# Maximum zone-centre phonon frequency without LO shift and lattice parameter c for crystals of space group I-42m that contain selenium

Listed here are 7 crystals of space group I-42m that contain selenium with their maximum zone-centre phonon frequency without LO shift and lattice parameter c. All values were calculated with SevenNet-l3i5 in SevenNet.

```
crystal     max. phonon at Γ, no LO shift (cm⁻¹)   c (Å)
HfSn3Se8                                     213  14.768
ZrHf3Se8                                     220  13.419
NaMn2InSe4                                   191  11.795
ZrCdCu2Se4                                   222  11.736
TiCdCu2Se4                                   305  11.426
BaZrAl2Se6                                   273  10.462
Al4SeCN2                                     801   9.394
```

Across the table, lattice parameter c and maximum zone-centre phonon frequency without LO shift tend to move in opposite directions: where the lattice parameter c is larger, the maximum zone-centre phonon frequency without LO shift is mostly lower. One case against the tendency: HfSn3Se8, with a larger lattice parameter c than NaMn2InSe4 (14.768 Å against 11.795 Å), has a maximum zone-centre phonon frequency without LO shift of 213 cm⁻¹, which is higher than the 191 cm⁻¹ of NaMn2InSe4. For maximum zone-centre phonon frequency without LO shift, the extremes are Al4SeCN2 with 801 cm⁻¹ and NaMn2InSe4 with 191 cm⁻¹.